## Results for films with (100) faces: work function and mean nearest-neighbour distance

For each of 15 films with (100) faces, we calculated the work function and mean nearest-neighbour distance with PBE, using the unnamed plane-wave code, and the results are collected in the table below.

```
crystal	crystal structure	film	work function (eV)	mean nearest-neighbour distance (Å)
SrCa5(100)	C2/m	6.5 Å	2.759	3.79
Ti2N(100)	rutile	14.9 Å	3.277	2.06
TaNbN(100)	P4/nmm	6.3 Å	3.617	2.12
Al3TlAu4(100)	–	13 Å, Tl at the surface	3.839	2.64
MgIn3(100)	I4/mmm	4.6 Å	3.949	3.20
AlCu(100)	C2/m	13.9 Å	3.991	2.47
GdPdRuSi2(100)	I-4m2	4.1 Å	4.142	2.44
AlCuAg(100)	I4mm	4.7 Å	4.231	2.59
WMoSi4(100)	–	9 Å, Mo at the surface	4.284	2.54
Cu3Sb(100)	Pmmn	4.3 Å	4.326	2.57
InPd2Sb(100)	Pmma	5.3 Å	4.331	2.71
PdPtGe2(100)	Pmn2_1	7.4 Å	4.591	2.49
Ru3W3Se2O10(100)	–	10 Å, Se at the surface	4.613	2.00
WAs2(100)	C2/m	12.0 Å	4.622	2.58
Al5GaAs6(100)	C2/m	20.0 Å	4.678	2.61
```

At one end of the range is Al5GaAs6(100), whose work function is largest in the table at 4.678 eV, and at the other end is SrCa5(100), whose work function is smallest, at 2.759 eV. We looked for a connection between mean nearest-neighbour distance and work function in these data but found none that is clear. A similar mean nearest-neighbour distance does not guarantee a similar work function. Al3TlAu4(100) has 2.64 Å and Al5GaAs6(100) has 2.61 Å, yet their work function values are 3.839 eV and 4.678 eV. Averaged over the 3 crystals that contain tungsten, the work function is 4.506 eV. For the remaining crystals the average is 3.978 eV.